### Elastic constant C12 and Young's modulus of crystals that contain magnesium

The table lists elastic constant C12 and Young's modulus for 19 crystals that contain magnesium, all computed with PET-OMAD-S in UPET.

| crystal | structure | C12 (GPa) | Young's modulus (GPa) |
|---|---|---|---|
| MgW2 | cubic Laves | 132.94 | 219 |
| Mg6WSO12 | R-3 | 85.17 | 197 |
| Mg4HfN4 | P-43m | 78.79 | 181 |
| CaMg2BiN | P4/mmm | 57.38 | 130 |
| MgSiGe | R3m | 36.93 | 86 |
| Mg4AlSb | R-3m | 22.89 | 62 |
| MgSiAs2 | I-42d | 44.64 | 62 |
| Li2Mg3As2Te | P4/mmm | 46.04 | 59 |
| Mg2TiGeSe6 | R3 | 53.89 | 57 |
| MgAl2GeC | P3m1 | 109.86 | 53 |
| Mg3Sb2 | P-3m1 | 40.69 | 51 |
| Mg3ZnHg2Se6 | P3m1 | 42.93 | 36 |
| MgCd2Te2Se | P3m1 | 32.07 | 36 |
| La6MgGa | P4/mmm | 30.59 | 34 |
| MgTe | R3m | 32.55 | 29 |
| Na2Mg5Sn3 | I4/mmm | 9.28 | 29 |
| Mg5Te3Se2 | R3m | 31.65 | 29 |
| Li3Mg | Fm-3m | 17.32 | 18 |
| Na2Mg3Te4 | P-43m | 21.43 | 17 |

- The highest Young's modulus belongs to MgW2 (219 GPa) and the lowest to Na2Mg3Te4 (17 GPa).
- The Young's modulus and the elastic constant C12 tend to move together: higher Young's modulus, higher elastic constant C12.
- One exception is Mg4AlSb. Its Young's modulus is higher than that of Mg3ZnHg2Se6 (62 GPa vs 36 GPa), but its elastic constant C12 is lower (22.89 GPa vs 42.93 GPa).
- MgSiGe and MgAl2GeC also break the trend: MgSiGe has the higher Young's modulus (86 GPa against 53 GPa), yet its elastic constant C12 is lower (36.93 GPa against 109.86 GPa).